**Computed electron mean free path at 300 K and formation energy for a set of crystals that contain indium**

For 6 crystals that contain indium, the electron mean free path at 300 K and formation energy were calculated with PBEsol in the unnamed plane-wave code. The values are given below.

```
crystal  structure  electron mean free path at 300 K (nm)  formation energy (eV/atom)
Sr3InO       Pm-3m                                   3.03                     -1.3438
InAg5        P-62m                                  24.97                     -0.0509
InCu5        P-62m                                  20.56                      0.0166
Ti3In        Pm-3n                                   2.19                     -0.1769
InPd5        P-62m                                  14.67                     -0.3110
InAu2       I4/mmm                                  12.45                     -0.1575
```

Where the formation energy is higher, the electron mean free path at 300 K is mostly longer too. InCu5 and InAg5 run against this. InCu5 has the higher formation energy (0.0166 eV/atom against -0.0509 eV/atom), but its electron mean free path at 300 K, 20.56 nm, is shorter than the 24.97 nm of InAg5. The formation energy ranges from -1.3438 eV/atom for Sr3InO to 0.0166 eV/atom for InCu5.